## Sodium-doped crystals: maximum gap near the Fermi level and change in volume per atom

The table lists maximum gap near the Fermi level and change in volume per atom for 17 sodium-doped crystals, all computed with r2SCAN in VASP.

```
crystal      crystal structure                      defect  max. gap near the Fermi level (eV)  change in volume (%)
BaCl2                 fluorite  Na-doped, cell of 24 atoms                                 5.7                  -1.5
LiBr                  wurtzite  Na-doped, cell of 36 atoms                                 5.6                   2.0
K2CaC2O6                  R-3m  Na-doped, cell of 44 atoms                                 5.0                  -0.7
Ba2TaGaO6                Fm-3m  Na-doped, cell of 40 atoms                                 4.5                  -1.0
Si2N2O                  Cmc2_1  Na-doped, cell of 30 atoms                                 3.9                   1.6
AlN                   wurtzite  Na-doped, cell of 48 atoms                                 3.8                   1.9
KNO3                       R3m  Na-doped, cell of 35 atoms                                 3.5                  -3.0
K3NbO8                   I-42m  Na-doped, cell of 48 atoms                                 3.3                  -1.7
RbKH2                   P4/mmm  Na-doped, cell of 32 atoms                                 3.0                  -2.0
CaB2S4                    Cccm  Na-doped, cell of 42 atoms                                 2.6                   0.0
K2TaNbO6                 Fm-3m  Na-doped, cell of 40 atoms                                 2.4                   0.0
BaSr7Ti8O24              Pm-3m  Na-doped, cell of 40 atoms                                 2.3                  -0.4
KLaTi2O6                P4/mmm  Na-doped, cell of 40 atoms                                 2.3                  -0.6
Ca2Nb2O7                 Fd-3m  Na-doped, cell of 44 atoms                                 2.1                   0.0
CaCd2P2                  P-3m1  Na-doped, cell of 30 atoms                                 1.4                   0.0
MgHgTe2                    R3m  Na-doped, cell of 28 atoms                                 0.6                   0.9
Ca3GeO                   Pm-3m  Na-doped, cell of 40 atoms                                 0.3                  -0.5
```

At 5.7 eV, the maximum gap near the Fermi level of Na-doped BaCl2 is the largest here. The maximum gap near the Fermi level of Na-doped Ca3GeO, 0.3 eV, is the smallest. There is no clear relation between the change in volume per atom and the maximum gap near the Fermi level in this table.